**Calculated values: minimum optical phonon frequency, density of states near the Fermi level and maximum zone-centre phonon frequency without LO shift of crystals that contain tantalum**

Below are 21 crystals that contain tantalum with their minimum optical phonon frequency, density of states near the Fermi level and maximum zone-centre phonon frequency without LO shift. The values come from calculations with PBE, run in the unnamed plane-wave code.

| crystal | min. optical phonon at Γ (cm⁻¹) | DOS within 0.2 eV of the Fermi level (states/eV per atom) | max. phonon at Γ, no LO shift (cm⁻¹) |
|---|---|---|---|
| TaAu7 (Im-3m) | -48.0 | 1.46 | 135.1 |
| TaNb3C3 (R3m) | 72.2 | 0.35 | 666.9 |
| TaNb2C3 (P-6m2) | 79.4 | 0.84 | 627.8 |
| TaAlCu2 (P4mm) | 117.4 | 0.37 | 305.3 |
| TaWO4 (Cmmm) | 124.1 | 0.51 | 684.4 |
| TaNbN (P4/nmm) | 96.7 | 0.57 | 560.3 |
| HfTaC2 (P4/mmm) | 157.4 | 0.27 | 620.9 |
| Sr2HfTaO6 (P4/mmm) | -123.7 | 0.24 | 757.1 |
| TaSi2 (Fddd) | 139.9 | 0.28 | 416.8 |
| Ca2TaBiO6 (P4/mmm) | -252.1 | 0.10 | 770.5 |
| Ta2NbO6 (P-3m1) | -214.2 | 0.56 | 595.0 |
| TaNb3P4 (Pm) | 71.2 | 0.69 | 423.8 |
| TaIrO4 (Cmmm) | 38.0 | 0.25 | 711.8 |
| TaNbRu2 (P4/mmm) | 104.7 | 0.87 | 198.7 |
| TaNbCoRu5 (Immm) | 65.8 | 1.16 | 240.2 |
| TaSi2 (I4/mmm) | 260.9 | 0.28 | 338.3 |
| Ta2Mo3 (Fmmm) | 80.1 | 0.58 | 245.3 |
| Ta2NbN3 (P-62m) | 179.0 | 0.13 | 688.4 |
| TaZn2Ru (Heusler) | 102.4 | 0.43 | 233.2 |
| TaNb3N4 (Pm) | 103.1 | 0.30 | 604.5 |
| Ta2CuPt (P4/mmm) | 95.0 | 0.91 | 178.5 |

Of these crystals, TaAu7 has the highest density of states near the Fermi level, at 1.46 states/eV per atom. Ca2TaBiO6 has the lowest density of states near the Fermi level, at 0.10 states/eV per atom. In general, the higher the maximum zone-centre phonon frequency without LO shift, the lower the density of states near the Fermi level.

This does not hold for TaNb2C3 and TaAlCu2. TaNb2C3 has the higher maximum zone-centre phonon frequency without LO shift of the two, 627.8 cm⁻¹ against 305.3 cm⁻¹. Its density of states near the Fermi level of 0.84 states/eV per atom is higher than the 0.37 states/eV per atom of TaAlCu2. Of these crystals, 3 contain ruthenium. Their mean density of states near the Fermi level is 0.82 states/eV per atom, against 0.48 states/eV per atom for the others. TaNb2C3 and HfTaC2 have nearly the same maximum zone-centre phonon frequency without LO shift, 627.8 cm⁻¹ and 620.9 cm⁻¹. Their density of states near the Fermi level differs clearly, 0.84 states/eV per atom against 0.27 states/eV per atom. The table lists imaginary frequencies as negative numbers. Where one appears, the structure is not stable in this form.